# Crystals that contain cadmium: density and mean nearest-neighbour distance

The table lists the density and mean nearest-neighbour distance of 16 crystals that contain cadmium, calculated with PBEsol in VASP.

```
crystal              density (g/cm³)  mean nearest-neighbour distance (Å)
Ga4CdNiBi4 (C222)               8.89                                2.707
CdPb2TeSe2 (Imm2)               7.99                                2.911
CdCuW2O8 (P2)                   7.94                                1.894
TiCd2 (P6_3/mmc)                7.78                                2.839
SrCd3O4 (Pm-3m)                 7.26                                2.408
CdHg2Te3 (I-4m2)                7.19                                2.817
CdHgTeSe (I-4m2)                6.86                                2.701
Cd4Hg4TeSe4S3 (R3m)             6.65                                2.595
Cd5CuO6 (P31m)                  6.50                                2.089
Cd3Hg3Se2S4 (Cm)                6.45                                2.554
Cd5HgSe6 (Cm)                   6.03                                2.638
ZnCd2TeSe2 (Cm)                 5.68                                2.576
ZnCd7Te4Se2S2 (Pm)              5.59                                2.610
CdSnTe2 (P-4m2)                 5.14                                2.891
Mg2Cd4Te3S3 (P3m1)              4.72                                2.592
Y6AlGaCd2S14 (P3)               4.41                                2.491
```

The mean nearest-neighbour distance is largest for CdPb2TeSe2 and smallest for CdCuW2O8, with values of 2.911 Å and 1.894 Å. No clear trend connects the mean nearest-neighbour distance with the density here. Close in mean nearest-neighbour distance (2.595 Å against 2.592 Å), Cd4Hg4TeSe4S3 and Mg2Cd4Te3S3 still differ clearly in density (6.65 g/cm³ against 4.72 g/cm³).